Consider 8 crystals of space group I4mm that contain nitrogen. For each of them, maximum zone-centre phonon frequency without LO shift, density and minimum optical phonon frequency were calculated with PBEsol, using the unnamed plane-wave code, and the results are collected in the table.

| crystal | max. phonon at Γ, no LO shift (cm⁻¹) | density (g/cm³) | min. optical phonon at Γ (cm⁻¹) |
|---|---|---|---|
| ZrHfSiN3 | 707.94 | 8.9 | -378 |
| YSc3AlN5 | 781.96 | 4.7 | -170 |
| YSc3GaN5 | 736.01 | 5.2 | -144 |
| HfTa2Nb2N5 | 617.52 | 12.3 | 54 |
| HfTiNbN3 | 636.76 | 9.5 | 132 |
| Ti2MoCN2 | 697.43 | 6.6 | 149 |
| ZrTi2N2O | 622.00 | 6.2 | 156 |
| ZrTiVN3 | 662.62 | 6.4 | 165 |

As a rule, though not without exceptions, a higher density goes with a lower maximum zone-centre phonon frequency without LO shift in this table. Against the tendency, ZrHfSiN3 combines a higher density than ZrTi2N2O (8.9 g/cm³ against 6.2 g/cm³) with a maximum zone-centre phonon frequency without LO shift that is higher (707.94 cm⁻¹ against 622.00 cm⁻¹). The density ranges from 4.7 g/cm³ for YSc3AlN5 up to 12.3 g/cm³ for HfTa2Nb2N5. In the table, a negative frequency stands for an imaginary one. An imaginary frequency means that the structure is not stable in this form.